# Density of states near the Fermi level, surface energy and mean nearest-neighbour distance of films that contain oxygen

The table holds calculated density of states near the Fermi level, surface energy and mean nearest-neighbour distance. It covers 10 films that contain oxygen. The calculations used r2SCAN in the unnamed code.

\begin{tabular}{lrrrrr}
\hline
crystal & crystal structure & film & DOS within 0.2 eV of the Fermi level (states/eV per atom) & surface energy (J/m²) & mean nearest-neighbour distance (Å) \\
\hline
Ba2MoO4(001) & I4/mmm & 13.5 Å & 0.45 & 0.5 & 2.238 \\
TiNbO4(100) & Cmmm & 6.6 Å & 0.39 & 0.7 & 1.896 \\
Ag2GeO3(100) & Pmmn & 4.6 Å & 0.22 & 0.9 & 1.871 \\
MoGeO2(11-20) & R-3m & 5.6 Å & 0.27 & 0.9 & 2.026 \\
YWO4(010) & Cmmm & 3.4 Å & 0.52 & 1.1 & 2.029 \\
NbWO4(010) & Cmmm & 14.1 Å & 0.43 & 1.3 & 1.960 \\
Ca2CuO3(100) & Immm & 8.1 Å & 0.23 & 1.7 & 2.002 \\
LiTiO2(11-20) & R-3m & 7.2 Å & 0.33 & 1.7 & 1.952 \\
IrO2(110) & Pa-3 & 8.6 Å & 0.65 & 2.3 & 1.945 \\
Mo2O3(10-11) & R-3c & 9.7 Å & 0.33 & 2.4 & 1.994 \\
\hline
\end{tabular}

The density of states near the Fermi level ranges from 0.22 states/eV per atom for Ag2GeO3(100) to 0.65 states/eV per atom for IrO2(110). There is no clear link between the density of states near the Fermi level and the mean nearest-neighbour distance in these data.